Computed ionisation energy, band gap and electron affinity across sheets that contain selenium

The table lists the ionisation energy, band gap and electron affinity of 10 sheets that contain selenium, calculated with PBE in GPAW. The calculations used structures previously relaxed with PBE+D3(BJ).

```
crystal	form	ionisation energy (eV)	band gap (eV)	electron affinity (eV)
PtSe2	2 layers	4.804	0.21	4.6
Sb2Se3	2 layers	4.777	0.79	4.0
ZrSeS	single layer	5.725	0.50	5.2
InSe	2 layers	5.425	1.11	4.3
BiSbTeSe2	3 layers	5.242	0.48	4.8
ZrHf3Se4S4	single layer	5.720	0.59	5.1
MoSe2	2 layers	5.054	1.09	4.0
Sc2CdSe4	parallel, Se over a deeper Se	5.424	1.28	4.1
ZrSe2	single layer	6.243	0.72	5.5
GeSn2Se6	2 layers	5.800	0.36	5.4
```

As a rule, though with exceptions, the crystals with a larger electron affinity also have a higher ionisation energy. The tendency does not hold for PtSe2 and Sc2CdSe4. The electron affinity of PtSe2 is larger, 4.6 eV against 4.1 eV, but its ionisation energy, 4.804 eV, is lower than that of Sc2CdSe4, 5.424 eV.